For 8 crystals with the wurtzite structure, the table gives the minimum direct gaps. These are calculated values, obtained with GLLB-SC in GPAW. Before these calculations, all structures had been relaxed with PBE. Only the mean atomic mass is not a calculated result. It is obtained from the chemical formula.

```
crystal  mean atomic mass (u)  minimum direct gap (eV)
SiGe                       50                      0.8
ZnSe                       72                      2.2
ZnO                        41                      2.2
GaN                        42                      2.9
ZnS                        49                      3.6
BeTe                       68                      4.0
MgTe                       76                      4.4
BeS                        21                      7.1
```

- Of all the crystals listed, BeS has the largest minimum direct gap (7.1 eV) and SiGe the smallest (0.8 eV).
- In this table there is no clear relation between the minimum direct gap and the mean atomic mass.
- Along ZnO 2.2 eV, ZnS 3.6 eV, ZnSe 2.2 eV, where one element moves down its group, the minimum direct gap shows no steady trend.